### Crystals with the zinc-blende structure that contain nitrogen and their calculated density, band gap and lattice parameter a

We calculated the density, band gap and lattice parameter a of 6 crystals with the zinc-blende structure that contain nitrogen with WC as implemented in SIESTA 5.4.2, and the table that follows reports the values obtained. Unlike the other columns, the mean atomic mass was not calculated but derived from the formula of each crystal.

| crystal | mean atomic mass (u) | density (g/cm³) | band gap (eV) | a (Å) |
|---|---|---|---|---|
| BN | 12.4 | 3.462 | 4.425 | 3.624 |
| AlN | 20.5 | 3.222 | 3.204 | 4.388 |
| ScN | 29.5 | 3.433 | 2.365 | 4.853 |
| FeN | 34.9 | 6.285 | 0.000 | 4.195 |
| GaN | 41.9 | 6.032 | 1.721 | 4.518 |
| InN | 64.4 | 6.731 | 0.000 | 5.028 |

When one element is exchanged for the next one down its group, as in BN 4.425 eV, AlN 3.204 eV, GaN 1.721 eV, InN 0.000 eV, the band gap decreases at each step. As a rule, though not without exceptions, the crystals with a larger band gap are those with a lower mean atomic mass. One pair that departs from this trend is GaN and FeN. Although the band gap of GaN is larger (1.721 eV compared with 0.000 eV), its mean atomic mass of 41.9 u is higher than the 34.9 u found for FeN. Measured band gaps are usually larger than those calculated with WC.